The table lists maximum atomic spin moment and distance to the site's neighbours for 8 point defects in crystals that contain tungsten, calculated at the r2SCAN level with VASP.

```
crystal     crystal structure                      defect  max. spin moment of an atom (μB)  mean distance to neighbours (Å)
Mn3WO6                    R-3  Ta-doped, cell of 40 atoms                             4.447                            1.995
Ba2FeWO6                Fm-3m  Ni-doped, cell of 40 atoms                             3.804                            2.107
Ba2CoWO6                Fm-3m  Cr-doped, cell of 40 atoms                             2.750                            2.045
W2Mo2Se3S5                  –              16.7% I, sheet                             0.720                            2.901
Ca3WO6                 P2_1/c                    8.33% Cl                             0.680                            2.575
WO3                    P6/mmm                    16.7% Pt                             0.560                            1.923
CaWO4                  I4_1/a   V-doped, cell of 24 atoms                             0.203                            1.727
WSeS                        –             14.3% Bi, sheet                             0.144                            2.883
```

The maximum atomic spin moments span 0.144 μB (WSeS with 14.3% Bi) to 4.447 μB (Ta-doped Mn3WO6). Knowing the distance to the site's neighbours of a crystal here says little about its maximum atomic spin moment.